Listed below are 15 crystals that contain cobalt together with their maximum atomic spin moments, as calculated in SIESTA 5.4.2 at the LDA level. Before these calculations, the structures were relaxed using PBE, which is not the method used for the values here. Unlike the other columns, the mean atomic mass is fixed by the formula and was not computed.

```
crystal,structure,max. spin moment of an atom (μB),mean atomic mass (u)
Mn3CoNi4,Cmmm,3.187,57.3
FeCoPt2,Cmmm,2.952,126.2
Fe6Co6NiPt,P4mm,2.712,67.3
Li3Co4O4F3,I4/mmm,2.521,27.0
Sc4Fe3CoRh4,P2/m,2.231,68.2
Co2Pd,C2/m,1.756,74.8
Co2Pd,CdI2 type,1.744,74.8
Co2AgRu,P3m1,1.659,81.7
Co7W,Pmm2,1.554,74.5
FeCoB2,Pmn2_1,1.104,34.1
Co2Ru3,P-3m1,0.646,84.2
Ta4Co2WMo,P4/nmm,0.599,140.2
CoNiB,Fmmm,0.526,42.8
AlCoNi,Cm,0.340,48.2
CoAs,Pnma,0.000,66.9
```

Of the crystals listed, Mn3CoNi4 has the largest maximum atomic spin moment (3.187 μB) and CoAs the smallest (0.000 μB). Across the table, the maximum atomic spin moment does not follow the mean atomic mass in any clear way. The 4 crystals that contain iron have a mean maximum atomic spin moment of 2.250 μB, the others a mean of 1.321 μB. Although Fe6Co6NiPt and CoAs are almost matched in mean atomic mass (67.3 u versus 66.9 u), they are well apart in maximum atomic spin moment (2.712 μB versus 0.000 μB).